## A survey of mean nearest-neighbour distance, density and shear modulus in crystals that contain boron

Here we compare 9 crystals that contain boron in terms of their mean nearest-neighbour distance, density and shear modulus. The values were computed with PET-OMat-S, using UPET.

| crystal | structure | mean nearest-neighbour distance (Å) | density (g/cm³) | shear modulus (GPa) |
|---|---|---|---|---|
| AlIn4B3Sb4As4 | Imm2 | 2.37 | 5.40 | 21.22 |
| AlIn2BAs4 | P3m1 | 2.42 | 4.89 | 27.49 |
| GaBSbAs | Pmm2 | 2.31 | 5.45 | 39.27 |
| Mo3B | Cmcm | 2.33 | 9.37 | 106.81 |
| Fe3Co5B4 | Amm2 | 2.11 | 7.96 | 123.09 |
| FeCoB2 | Pbcm | 1.97 | 7.19 | 130.22 |
| Mg2WB6 | P6/mmm | 1.98 | 5.92 | 142.84 |
| VMnB4 | Pmmm | 1.90 | 5.34 | 198.76 |
| BPC2 | P222_1 | 1.71 | 3.27 | 247.26 |

The shear modulus is highest for BPC2 (247.26 GPa) and lowest for AlIn4B3Sb4As4 (21.22 GPa). On the whole, the shear modulus is lower in crystals whose mean nearest-neighbour distance is larger, although not in every case.

One exception is AlIn2BAs4: its mean nearest-neighbour distance of 2.42 Å is larger than that of AlIn4B3Sb4As4 (2.37 Å), but its shear modulus, 27.49 GPa, is higher than the 21.22 GPa of AlIn4B3Sb4As4. The 3 crystals that contain arsenic have a mean shear modulus of 29.33 GPa, the others one of 158.16 GPa.